The values in the table come from SevenNet-0 calculations in SevenNet 0.13.0 and give the density and volume per atom of 10 crystals that contain lanthanum.

| crystal | structure | density (g/cm³) | volume per atom (Å³) |
|---|---|---|---|
| LaPb3 | Cu3Au type | 10.245 | 30.8 |
| La4Bi2O3 | P-6m2 | 7.073 | 26.6 |
| La2ZnNiSb4 | P-4m2 | 7.295 | 25.3 |
| LaPd3 | Cu3Au type | 10.030 | 19.0 |
| BaLaInO4 | I4mm | 6.570 | 16.4 |
| LaCe2O3 | P-3m1 | 8.035 | 16.1 |
| La3Y3Ta2O14 | Pm | 6.670 | 14.4 |
| KLaZrNbO6 | F-43m | 5.408 | 14.1 |
| La4AlCuO8 | C2/m | 6.630 | 13.9 |
| NaLaHfTiO6 | F-43m | 6.266 | 12.8 |

The table shows a general tendency for the volume per atom to increase along with the density, although not in every case. The tendency does not hold for LaPd3 and La4Bi2O3. With 10.030 g/cm³ against 7.073 g/cm³, LaPd3 has the higher density, yet its volume per atom is smaller: 19.0 Å³ against 26.6 Å³.

The relation used here is simple: density is mean atomic mass over volume per atom, and the factor 1.6605 converts u per Å³ into g/cm³. The 7 crystals that contain oxygen have a mean volume per atom of 16.3 Å³, the others a mean of 25.0 Å³.